**Quasiparticle mass enhancement and maximum instantaneous d-shell moment of crystals of space group Pm-3n**

The table lists quasiparticle mass enhancement and maximum instantaneous d-shell moment for 19 crystals of space group Pm-3n, calculated with PBEsol+DMFT in w2dynamics. Geometry came from a prior r2SCAN relaxation. The DMFT results are for the paramagnetic state at 600 K.

```json
[
  {"crystal": "Nb3Sn", "mass enhancement": 1.13, "max. instantaneous moment of a d shell (μB)": 1.75},
  {"crystal": "Mn3Si", "mass enhancement": 2.35, "max. instantaneous moment of a d shell (μB)": 2.24},
  {"crystal": "Cr3Si", "mass enhancement": 1.24, "max. instantaneous moment of a d shell (μB)": 1.92},
  {"crystal": "IrMo3", "mass enhancement": 1.11, "max. instantaneous moment of a d shell (μB)": 1.77},
  {"crystal": "Ta3Pd", "mass enhancement": 1.01, "max. instantaneous moment of a d shell (μB)": 0.89},
  {"crystal": "Fe3As", "mass enhancement": 4.41, "max. instantaneous moment of a d shell (μB)": 2.37},
  {"crystal": "Mo3Sn", "mass enhancement": 1.12, "max. instantaneous moment of a d shell (μB)": 1.77},
  {"crystal": "Nb3Sb", "mass enhancement": 1.11, "max. instantaneous moment of a d shell (μB)": 1.74},
  {"crystal": "Nb3Si", "mass enhancement": 1.11, "max. instantaneous moment of a d shell (μB)": 1.73},
  {"crystal": "AlMo3", "mass enhancement": 1.10, "max. instantaneous moment of a d shell (μB)": 1.75},
  {"crystal": "PtMo3", "mass enhancement": 1.12, "max. instantaneous moment of a d shell (μB)": 1.78},
  {"crystal": "Ta3Rh", "mass enhancement": 1.02, "max. instantaneous moment of a d shell (μB)": 1.30},
  {"crystal": "RhMo3", "mass enhancement": 1.17, "max. instantaneous moment of a d shell (μB)": 1.78},
  {"crystal": "V3Sn", "mass enhancement": 1.43, "max. instantaneous moment of a d shell (μB)": 1.96},
  {"crystal": "V3Ni", "mass enhancement": 1.38, "max. instantaneous moment of a d shell (μB)": 1.90},
  {"crystal": "Nb3Al", "mass enhancement": 1.14, "max. instantaneous moment of a d shell (μB)": 1.74},
  {"crystal": "V3Al", "mass enhancement": 1.42, "max. instantaneous moment of a d shell (μB)": 1.95},
  {"crystal": "Mo3Si", "mass enhancement": 1.09, "max. instantaneous moment of a d shell (μB)": 1.74},
  {"crystal": "Ti3Ir", "mass enhancement": 1.19, "max. instantaneous moment of a d shell (μB)": 1.63}
]
```

The table shows a tendency for maximum instantaneous d-shell moment to follow quasiparticle mass enhancement. Crystals with a larger quasiparticle mass enhancement mostly have a larger maximum instantaneous d-shell moment. Ti3Ir and IrMo3 go against this tendency. Ti3Ir has the larger quasiparticle mass enhancement (1.19 against 1.11), yet its maximum instantaneous d-shell moment is smaller: 1.63 μB against 1.77 μB.